## Calculated maximum atomic spin moment and Fermi velocity of crystals that contain vanadium

The table below lists the maximum atomic spin moment and Fermi velocity of 8 crystals that contain vanadium, as I calculated them with PBEsol in SIESTA 5.4.2. For the structures I relied on a prior relaxation with PBE.

| crystal | structure | max. spin moment of an atom (μB) | mean Fermi velocity (×10⁵ m/s) |
|---|---|---|---|
| VCo2Si | Heusler | 1.0 | 1.9 |
| V2SeS | P-6m2 | 1.9 | 2.0 |
| VFeCoSi | F-43m | 1.0 | 2.0 |
| ScZr2V | Pmm2 | 1.7 | 2.2 |
| TiVMnCo | P4mm | 0.7 | 2.2 |
| ScHf2V | Pmm2 | 1.5 | 2.2 |
| HfVGe2 | R-3m | 0.8 | 2.5 |
| VAg3 | Cu3Au type | 3.0 | 3.3 |

Sorting the crystals by Fermi velocity does not bring their maximum atomic spin moment into any recognisable order. Of the crystals listed, VAg3 has the highest Fermi velocity (3.3 ×10⁵ m/s) and VCo2Si the lowest Fermi velocity (1.9 ×10⁵ m/s). Averaged over the 3 crystals that contain cobalt, the Fermi velocity is 2.0 ×10⁵ m/s. For the rest it is 2.4 ×10⁵ m/s.